**Formation energy and band gap of crystals of space group Cm that contain selenium**

Calculations with PBEsol in VASP 6.6.1 gave formation energy and band gap for 9 crystals of space group Cm that contain selenium, as tabulated below.

```
crystal      formation energy (eV/atom)  band gap (eV)
Zn2Sn2Te3Se                      -0.262           0.00
Sn4Se5S3                         -0.371           0.24
SnPb3Te2Se2                      -0.405           0.00
Zn4TeSeS2                        -0.624           0.88
Ti2FeTe3Se                       -0.636           0.00
Zn6Se5S                          -0.682           1.34
Be3Cd3SeS5                       -0.705           1.81
Mg4TeSeS2                        -1.186           1.87
Ca4TeSe3                         -1.620           2.50
```

Averaged over the 3 crystals that contain tin, band gap is 0.08 eV. Over the other crystals it is 1.40 eV. Crystals with a higher formation energy mostly have a smaller band gap. Compare Sn4Se5S3 and Ti2FeTe3Se: Sn4Se5S3 has the higher formation energy (-0.371 eV/atom, -0.636 eV/atom), yet its band gap of 0.24 eV is larger than that of Ti2FeTe3Se, 0.00 eV.